Table of volume per atom and transverse speed of sound for crystals that contain oxygen

We have now calculated the volume per atom and transverse speed of sound for 13 crystals that contain oxygen, using PBE in the unnamed code, and the results are collected in the table.

```
crystal      structure  volume per atom (Å³)  transverse speed of sound (km/s)
CrHO2             Pnma                   8.3                              4.47
VO2             P2_1/c                   9.3                              4.46
GaInO3             R3m                  12.0                              3.32
SrCaNb2O6       P4/mmm                  13.2                              3.78
CaLaBi2O6        Fm-3m                  17.1                              2.44
NbVZnCdO7           P1                  14.6                              2.47
SrAg4PbO4           C2                  19.1                              1.26
Sc2TaNbO8           P2                  11.9                              3.44
KTa2AgO6        P4/mmm                  12.9                              3.39
La4Zr3HfO14       R-3m                  14.5                              3.62
Mg4ZnO5           R-3m                   9.7                              4.84
Ti3SnO8           C222                  12.4                              3.32
YHO2            Pmn2_1                  11.8                              3.58
```

The transverse speed of sound ranges from 1.26 km/s for SrAg4PbO4 up to 4.84 km/s for Mg4ZnO5. As a rough rule here, the higher the transverse speed of sound, the smaller the volume per atom. La4Zr3HfO14 and GaInO3 go against this. The transverse speed of sound of La4Zr3HfO14 is higher (3.62 km/s versus 3.32 km/s), but its volume per atom, 14.5 Å³, is larger than the 12.0 Å³ of GaInO3. Keep in mind that these results say nothing about whether every crystal here can actually be made. Some exist only on paper.